What follows is a table of band gaps for 14 crystals that contain magnesium, computed with TASK in GPAW 26.7.0. Before these calculations, the structures were relaxed with r2SCAN, which is a different method from the one used for the values here. The mean atomic mass is fixed by the formula, so it is not something the calculations produced. Keep in mind that calculations like these don't tell us whether all of these crystals can actually be made. Some of them exist only on paper.

```
crystal       structure  band gap (eV)  mean atomic mass (u)
MgO           rock salt            7.5                    20
CaMgO2             Pmmn            6.1                    24
Mg2SeS            P-4m2            5.0                    40
MgHgO2             R-3m            2.9                    64
MgHgGe2As4          I-4            0.8                    84
Na2Mg2SbP          P4mm            2.4                    41
MgSe          NiAs type            4.8                    52
MgZnSe2            P3m1            3.3                    62
MgTe           P4_2/mnm            4.7                    76
MgTe        zinc blende            4.4                    76
MgGeSnO5           Amm2            3.5                    37
MgCdO2             Pmmn            2.5                    42
MgHg3S4              Pm            1.4                    94
MgO           NiAs type            7.2                    20
```

On the whole, the mean atomic mass goes down as the band gap goes up: where the band gap is larger, the mean atomic mass is mostly lower. The tendency does not hold for MgTe (P4_2/mnm) and Na2Mg2SbP. Although MgTe (P4_2/mnm) has a larger band gap (4.7 eV against 2.4 eV), its mean atomic mass (76 u) is higher than that of Na2Mg2SbP (41 u). Among the 3 crystals that contain mercury, the band gap averages 1.7 eV, while the other crystals average 4.7 eV. The band gap is largest for MgO (rock salt) (7.5 eV) and smallest for MgHgGe2As4 (0.8 eV).